The table lists 9 films with (100) faces together with their surface energy, mean nearest-neighbour distance and density of states near the Fermi level, as calculated with RPBE in SIESTA.

<table>
<tr><th>crystal</th><th>crystal structure</th><th>film</th><th>surface energy (J/m²)</th><th>mean nearest-neighbour distance (Å)</th><th>DOS within 0.2 eV of the Fermi level (states/eV per atom)</th></tr>
<tr><td>VMnO4(100)</td><td>Cmmm</td><td>9.4 Å</td><td>0.546</td><td>1.86</td><td>0.22</td></tr>
<tr><td>Si2C(100)</td><td>Imm2</td><td>4.8 Å</td><td>1.717</td><td>1.96</td><td>0.55</td></tr>
<tr><td>HfWO4(100)</td><td>Cmmm</td><td>10.2 Å</td><td>0.806</td><td>1.99</td><td>0.48</td></tr>
<tr><td>Ti7C2N5(100)</td><td>C2/m</td><td>9.4 Å</td><td>1.857</td><td>2.04</td><td>0.35</td></tr>
<tr><td>NiSi(100)</td><td>Pnma</td><td>7.7 Å</td><td>2.033</td><td>2.31</td><td>0.55</td></tr>
<tr><td>ZrNiGe2(100)</td><td>Pmn2_1</td><td>7.9 Å</td><td>1.119</td><td>2.54</td><td>0.61</td></tr>
<tr><td>WMoSi4(100)</td><td>C2/m</td><td>7.8 Å</td><td>2.301</td><td>2.57</td><td>0.58</td></tr>
<tr><td>InNi2Sb(100)</td><td>Pmn2_1</td><td>5.7 Å</td><td>1.066</td><td>2.59</td><td>0.73</td></tr>
<tr><td>CuAg2Sn(100)</td><td>Pmmn</td><td>4.7 Å</td><td>0.666</td><td>2.87</td><td>0.55</td></tr>
</table>

As a rough rule here, the larger the mean nearest-neighbour distance, the higher the density of states near the Fermi level. Compare CuAg2Sn(100) with ZrNiGe2(100). The mean nearest-neighbour distance is larger for CuAg2Sn(100) (2.87 Å against 2.54 Å), but the density of states near the Fermi level of CuAg2Sn(100) is lower (0.55 states/eV per atom against 0.61 states/eV per atom). None of the other crystals reaches the density of states near the Fermi level of InNi2Sb(100), which is 0.73 states/eV per atom, and none goes below that of VMnO4(100), which is 0.22 states/eV per atom. Averaged over the 3 crystals that contain nickel, the density of states near the Fermi level is 0.63 states/eV per atom. The other crystals average 0.46 states/eV per atom.